# Calculated degree of spin polarisation near the Fermi level and density of states near the Fermi level for crystals of three elements

Here you find calculated degree of spin polarisation near the Fermi level and density of states near the Fermi level for 10 crystals of three elements. The method is RPBE, and the program is GPAW. The structures used here come from an earlier relaxation with PBE, which is another method. The mean atomic mass is not a calculated result. It follows from the formula.

| crystal | structure | degree of spin polarisation (%) | DOS within 0.2 eV of the Fermi level (states/eV per atom) | mean atomic mass (u) |
|---|---|---|---|---|
| LaMnSi2 | Cmcm | 17.90 | 0.38 | 62.5 |
| CsTiCl3 | P6_3/mmc | 87.10 | 0.52 | 57.4 |
| CrCo2Si | Heusler | 99.95 | 0.54 | 49.5 |
| Fe2Co3Cu3 | P-4m2 | 53.83 | 0.68 | 59.9 |
| MnGaNi2 | Heusler | 34.44 | 0.69 | 60.5 |
| Ga2Co3Ag3 | Pmmm | 46.69 | 0.76 | 80.0 |
| V3C2F | P-4m2 | 17.32 | 0.81 | 32.6 |
| CoIrMo6 | Pm-3 | 11.07 | 1.22 | 103.4 |
| LaOs3Pb2 | P6/mmm | 6.33 | 1.24 | 187.3 |
| CrMoTe6 | Fm-3m | 13.50 | 1.29 | 114.2 |

- The density of states near the Fermi level spans from 0.38 states/eV per atom for LaMnSi2 to 1.29 states/eV per atom for CrMoTe6.
- Compare the degree of spin polarisation near the Fermi level and density of states near the Fermi level columns. Mostly, where the degree of spin polarisation near the Fermi level is higher, the density of states near the Fermi level is lower.
- Compare Fe2Co3Cu3 (degree of spin polarisation near the Fermi level 53.83 %, density of states near the Fermi level 0.68 states/eV per atom) with LaMnSi2 (degree of spin polarisation near the Fermi level 17.90 %, density of states near the Fermi level 0.38 states/eV per atom). Fe2Co3Cu3 has the higher degree of spin polarisation near the Fermi level, yet the higher density of states near the Fermi level.